We calculated the Drude plasma energy and volume per atom of 6 crystals that contain gold with PBE in GPAW. The table reports the results.

```
crystal             Drude plasma energy (eV)  volume per atom (Å³)
YAu2 (I4/mmm)                           4.74                 21.30
Au3W (Fm-3m)                            3.51                 17.45
LiAu3 (Cu3Au type)                      6.39                 16.94
AuPd (P4/mmm)                           6.19                 16.71
AuW3 (Fm-3m)                            4.52                 16.61
AuPd3 (Cu3Au type)                      6.08                 16.01
```

The Drude plasma energy and the volume per atom show no clear relation in this table. The volume per atom is largest for YAu2 (21.30 Å³). It is smallest for AuPd3 (16.01 Å³).